# Crystals that contain magnesium: band gaps

The table lists the band gaps of 20 crystals that contain magnesium, calculated with HSE03 in VASP. Before these calculations, the structures had been relaxed with PBEsol. The mean atomic mass is derived from the formula alone.

```
crystal	mean atomic mass (u)	band gap (eV)
MgCd2HgSe2S2 (Pm)	83.97	1.509
MgCdSe2 (P-6m2)	73.66	0.991
Mg2CrSO8 (Amm2)	21.72	3.505
Mg2SeS (P3m1)	39.91	3.675
MgZnO2 (P4/mmm)	30.42	3.172
MgAl4CoO8 (F-43m)	22.80	4.762
MgPbSeS (P3m1)	85.63	1.475
MgSe (rock salt)	51.64	2.465
MgV2O6 (C2/m)	24.69	3.728
Mg4Te3Se (P-4m2)	69.87	2.833
MgCr4CoO8 (F-43m)	29.94	3.774
MgSc2In2CdO8 (Pm)	41.73	2.802
MgSiN2 (Pna2_1)	20.10	5.266
MgH2SO5 (C2/c)	15.38	7.359
MgZnTe2 (P3m1)	86.22	2.042
Mg3HgTe3S (P3m1)	86.05	1.185
Mg2Hg3Te5 (Imm2)	128.84	0.942
Mg2ZnO3 (P-3m1)	27.00	4.648
La4MgP4O (P-43m)	71.98	0.484
MgZnHgTe3 (Imm2)	112.18	1.359
```

Where the mean atomic mass is higher, the band gap is usually smaller. Compared with La4MgP4O, MgZnTe2 has the higher mean atomic mass (86.22 u against 71.98 u) and still the larger band gap (2.042 eV against 0.484 eV). A further exception: MgCr4CoO8 has a higher mean atomic mass than Mg2CrSO8 (29.94 u against 21.72 u), while the band gap of MgCr4CoO8 (3.774 eV) is larger than that of Mg2CrSO8 (3.505 eV). For the 4 crystals that contain mercury, the mean band gap comes to 1.249 eV. For the others it comes to 3.311 eV.